### Results: density and mean nearest-neighbour distance of crystals of three elements

The values of density and mean nearest-neighbour distance shown here for 10 crystals of three elements come from PET-OMAD-S calculations carried out in UPET. The mean atomic mass is not a calculated result. It follows directly from the chemical formula.

\begin{tabular}{lrrrr}
\hline
crystal & structure & density (g/cm³) & mean nearest-neighbour distance (Å) & mean atomic mass (u) \\
\hline
ZrTiN2 & P-6m2 & 6.595 & 2.173 & 42 \\
Au3Bi2Sb & P3m1 & 11.841 & 2.706 & 188 \\
Al3GaP4 & Cm & 2.797 & 2.363 & 34 \\
TiCoMo & Ima2 & 8.197 & 2.464 & 68 \\
SiGeSn2 & P2/m & 5.083 & 2.558 & 85 \\
HfNb4N5 & I4/mmm & 9.601 & 2.184 & 62 \\
W3Si5Ge & Fmm2 & 10.348 & 2.592 & 85 \\
TiPtMo6 & Pm-3 & 11.051 & 2.533 & 102 \\
Hf3Ti2N5 & C2/m & 10.978 & 2.164 & 70 \\
Si2Ge3Pb & Cm & 5.494 & 2.445 & 80 \\
\hline
\end{tabular}

There is a general tendency here: where the mean nearest-neighbour distance is larger, the mean atomic mass is usually higher as well. Comparing Al3GaP4 and Hf3Ti2N5 shows an exception. The mean nearest-neighbour distance is larger for Al3GaP4 (2.363 Å) than for Hf3Ti2N5 (2.164 Å). The mean atomic mass, however, is lower for Al3GaP4 (34 u) than for Hf3Ti2N5 (70 u). The mean nearest-neighbour distance is largest for Au3Bi2Sb and smallest for Hf3Ti2N5, at 2.706 Å and 2.164 Å respectively.